## Calculated density and minimum direct gap of crystals of space group Cm that contain tellurium

The table below lists the density and minimum direct gap of 8 crystals of space group Cm that contain tellurium, calculated at the PBE level with the unnamed code.

\begin{tabular}{lrr}
\hline
crystal & density (g/cm³) & minimum direct gap (eV) \\
\hline
Zn3PbTe2SeS & 5.66 & 1.189 \\
Ge2Bi2Te5 & 6.55 & 0.347 \\
Zn4Cd4Te7S & 5.41 & 0.473 \\
GePb3TeSe3 & 7.10 & 0.240 \\
MgZnCd4Te6 & 5.20 & 0.842 \\
ZnBe3TeSe2S & 4.40 & 1.755 \\
Zn4Te2SeS & 5.12 & 0.925 \\
Bi2Sb2Te5Se & 6.59 & 0.439 \\
\hline
\end{tabular}

The minimum direct gap tends to decrease as the density increases, so that crystals whose density is higher mostly show a smaller minimum direct gap. Not all pairs follow the trend. For Zn3PbTe2SeS, the density is higher than for MgZnCd4Te6 (5.66 g/cm³ against 5.20 g/cm³), while the minimum direct gap of Zn3PbTe2SeS (1.189 eV) is larger than that of MgZnCd4Te6 (0.842 eV).

The 5 crystals that contain zinc have a mean density of 5.16 g/cm³, while the remaining ones average 6.75 g/cm³. Of all entries, GePb3TeSe3 shows the highest density, 7.10 g/cm³, and ZnBe3TeSe2S the lowest, 4.40 g/cm³.

It should be kept in mind that calculations of this kind leave open whether every one of these crystals can be made, as some exist only on paper.